# Computed gap between filled and empty levels and substitution energy for antimony-doped crystals that contain arsenic

The table below lists the gap between filled and empty levels and substitution energy of 12 antimony-doped crystals that contain arsenic, as calculated with r2SCAN in VASP.

```
crystal	crystal structure	defect	gap between filled and empty levels (eV)	substitution energy (eV)
LiAsF6	R-3	Sb-doped, cell of 32 atoms	6.262	-1.4
Al5In2As4P3	R3m	Sb-doped, cell of 42 atoms	1.565	0.8
Sr4As2O	I4/mmm	Sb-doped, cell of 35 atoms	1.542	0.2
Al4GaInAs6	C222	Sb-doped, cell of 24 atoms	1.507	0.9
Al3CuAs2Se2	P-4m2	Sb-doped, cell of 32 atoms	1.194	1.1
CoAsS	P2_13	Sb-doped, cell of 24 atoms	0.999	0.6
CdAs2	I4_122	Sb-doped, cell of 24 atoms	0.563	0.2
GaAs	zinc blende	Sb-doped, cell of 32 atoms	0.000	2.8
GaIn3As4	R3m	Sb-doped, cell of 32 atoms	0.000	0.7
CdGeAs2	I-42d	Sb-doped, cell of 40 atoms	0.000	1.1
ZnSiAs2	I-42d	Sb-doped, cell of 32 atoms	0.000	1.6
In2CuAsSe2	I-4m2	Sb-doped, cell of 30 atoms	0.000	1.5
```

On the whole, where the gap between filled and empty levels was larger, the substitution energy was lower. This tendency did not hold for Sb-doped Al5In2As4P3 and Sb-doped CdAs2. Although Sb-doped Al5In2As4P3 had the larger gap between filled and empty levels (1.565 eV against 0.563 eV), its substitution energy of 0.8 eV was higher than the 0.2 eV of Sb-doped CdAs2.